## Density of states near the Fermi level and work function for films with (010) faces

This table collects calculated density of states near the Fermi level and work function for 13 films with (010) faces, obtained with LDA as implemented in CP2K. All calculations use structures relaxed beforehand with PBE.

```
crystal        crystal structure    film  DOS within 0.2 eV of the Fermi level (states/eV per atom)  work function (eV)
Ca2AgSi(010)                Amm2   3.9 Å                                                      0.725                 2.5
ZrTi2N3(010)                Immm   4.4 Å                                                      0.520                 3.0
La2CdSi(010)                Amm2   4.5 Å                                                      1.170                 3.0
Zr3TiN2(010)                Amm2  15.4 Å                                                      0.778                 3.6
CoNiSi2(010)              Pmc2_1  11.6 Å                                                      0.502                 4.2
Al3Ag(010)                  P2/c  11.5 Å                                                      0.375                 4.4
Ni2SiGe(010)              Pmc2_1   5.7 Å                                                      0.665                 4.5
CoNiGe2(010)              Pmc2_1  17.9 Å                                                      0.402                 4.5
TiAl6Mo(010)                C2/m   7.6 Å                                                      0.663                 4.5
CoNiSiGe(010)             Pmn2_1  15.9 Å                                                      0.672                 4.7
Ni3Te2(010)               P2_1/m   5.7 Å                                                      0.967                 4.7
Ni2PI(010)                    Cm   3.7 Å                                                      0.443                 4.9
CoNiB2(010)               Pmc2_1   3.9 Å                                                      1.032                 5.5
```

No clear connection between work function and density of states near the Fermi level appears in these data. The density of states near the Fermi level ranges from 0.375 states/eV per atom for Al3Ag(010) to 1.170 states/eV per atom for La2CdSi(010).